For 10 crystals that contain platinum, volume per atom, Fermi velocity, density and density of states near the Fermi level were calculated with PBEsol in VASP 6.6.1 and are tabulated below.

| crystal | structure | volume per atom (Å³) | mean Fermi velocity (×10⁵ m/s) | density (g/cm³) | DOS within 0.2 eV of the Fermi level (states/eV per atom) |
|---|---|---|---|---|---|
| PtGe2 | fluorite | 17.979 | 7.457 | 10.48 | 0.4 |
| InAuPtSn | P3m1 | 20.976 | 8.834 | 12.38 | 0.4 |
| BePt2Si | Heusler | 12.710 | 7.371 | 13.96 | 0.4 |
| LuCd2Pt | P4/mmm | 19.666 | 6.496 | 12.56 | 0.5 |
| MnPt2Sb | Heusler | 16.486 | 5.596 | 14.27 | 0.6 |
| Ti2CuPt | P4mm | 14.635 | 3.456 | 10.05 | 0.6 |
| FePt | WC type | 13.487 | 4.075 | 15.45 | 0.8 |
| Fe2CoPt | Cmmm | 12.240 | 3.014 | 12.40 | 0.9 |
| FeNi2Pt | P2/m | 11.978 | 2.807 | 12.76 | 1.1 |
| PtRu | WC type | 14.200 | 3.672 | 17.32 | 1.3 |

The volume per atom ranges from 11.978 Å³ for FeNi2Pt to 20.976 Å³ for InAuPtSn. Crystals with a higher Fermi velocity mostly have a larger volume per atom as well.

One departure: BePt2Si exceeds Ti2CuPt in Fermi velocity (7.371 ×10⁵ m/s against 3.456 ×10⁵ m/s), while its volume per atom of 12.710 Å³ is smaller than the 14.635 Å³ of Ti2CuPt. The Fermi velocity barely separates PtGe2 (7.457 ×10⁵ m/s) from BePt2Si (7.371 ×10⁵ m/s), whereas the volume per atom does: 17.979 Å³ against 12.710 Å³.